## Crystals that contain yttrium and their calculated band gaps

In a series of unnamed-code calculations with HSE03, the band gaps were determined for 11 crystals that contain yttrium, and the table summarizes the outcome. Before these calculations, the crystal structures had been relaxed with r2SCAN. The column giving the mean atomic mass is determined by the formula of each crystal rather than by the calculations.

```
crystal,band gap (eV),mean atomic mass (u)
YScSb (P4/nmm),0.000,85
LaLuY2O6 (I-42m),3.987,59
Y3In2N5 (Immm),1.577,57
YScInN3 (I4mm),1.517,48
Y4AlGaN6 (Cm),2.612,45
Y3AlN4 (Pm),2.615,44
YSc8Ga2BiN12 (C2/m),0.000,40
YSc4GaN6 (Cmmm),1.075,35
YSc4N5 (Immm),0.749,34
YSc4BN6 (P3m1),1.573,30
YScSi2O7 (C2),6.395,27
```

A close match in band gap between Y3In2N5 and YSc4BN6, 1.577 eV compared with 1.573 eV, does not carry over to the mean atomic mass, which is 57 u for the former and 30 u for the latter. The values of band gap give no useful indication of the mean atomic mass within this set of crystals. The mean band gap amounts to 1.465 eV among the 8 crystals that contain nitrogen and to 3.461 eV among the remaining ones.